Using the unnamed code with PBEsol, we calculated the product of resistivity and mean free path and Drude plasma energy of 10 crystals that contain lutetium, and the results are collected in the table. Only the formula is needed for the mean atomic mass, so it is not a result of the calculations.

| crystal | resistivity × mean free path (×10⁻¹⁶ Ω m²) | Drude plasma energy (eV) | mean atomic mass (u) |
|---|---|---|---|
| LuBr2 (fluorite) | 14.45 | 3.939 | 111.6 |
| LuNiC2 (Amm2) | 20.56 | 3.300 | 64.4 |
| LuNi2 (cubic Laves) | 15.55 | 3.252 | 97.5 |
| LuAu (CsCl type) | 11.33 | 5.909 | 186.0 |
| LuZrN2 (R-3m) | 10.95 | 6.456 | 73.6 |
| LuAg (CsCl type) | 12.09 | 5.340 | 141.4 |
| Lu4O (Pm-3m) | 10.64 | 3.958 | 143.2 |
| LuRh3B (Pm-3m) | 11.96 | 3.796 | 98.9 |
| Lu3N2 (R-3m) | 18.96 | 3.157 | 110.6 |
| LuCdGe (P6_3mc) | 17.37 | 4.337 | 120.0 |

As a rule, though not always, the entries with a larger product of resistivity and mean free path show a lower Drude plasma energy. Consider LuCdGe and LuRh3B. Although the product of resistivity and mean free path of LuCdGe is larger (17.37 ×10⁻¹⁶ Ω m² against 11.96 ×10⁻¹⁶ Ω m²), its Drude plasma energy is higher: 4.337 eV against 3.796 eV. For LuAg and LuRh3B, the product of resistivity and mean free path hardly differs (12.09 ×10⁻¹⁶ Ω m² against 11.96 ×10⁻¹⁶ Ω m²), while the Drude plasma energy does (5.340 eV against 3.796 eV). LuNiC2 has the largest product of resistivity and mean free path in the table, at 20.56 ×10⁻¹⁶ Ω m², and Lu4O the smallest, at 10.64 ×10⁻¹⁶ Ω m².